# Calculated density of states near the Fermi level and degree of spin polarisation near the Fermi level of crystals that contain cobalt

The table lists the density of states near the Fermi level and degree of spin polarisation near the Fermi level of 10 crystals that contain cobalt, calculated with LDA in SIESTA. Before these calculations, the structures had been relaxed with PBEsol. The mean atomic mass given in the table derives from the formula alone.

| crystal | structure | DOS within 0.2 eV of the Fermi level (states/eV per atom) | degree of spin polarisation (%) | mean atomic mass (u) |
|---|---|---|---|---|
| CoRh | WC type | 1.4 | 9 | 80.9 |
| TaCo2 | cubic Laves | 1.5 | 9 | 99.6 |
| HfCoSi | half-Heusler | 1.7 | 12 | 88.5 |
| In2Fe4Co | R-3m | 0.7 | 18 | 73.1 |
| Co4Pt5 | I4/mmm | 1.0 | 37 | 134.6 |
| CoAg | P3m1 | 0.6 | 49 | 83.4 |
| Fe2CoPd | Cmcm | 0.7 | 52 | 69.3 |
| Co7Pt | Fmm2 | 0.9 | 56 | 76.0 |
| Co2NiCu2 | Immm | 1.0 | 57 | 60.7 |
| Sr2TiCoO6 | P4/mmm | 0.4 | 87 | 37.8 |

Where the degree of spin polarisation near the Fermi level is higher, the mean atomic mass is mostly lower. Co4Pt5 departs from this tendency: its degree of spin polarisation near the Fermi level is higher than that of CoRh (37 % against 9 %), yet its mean atomic mass is higher (134.6 u against 80.9 u).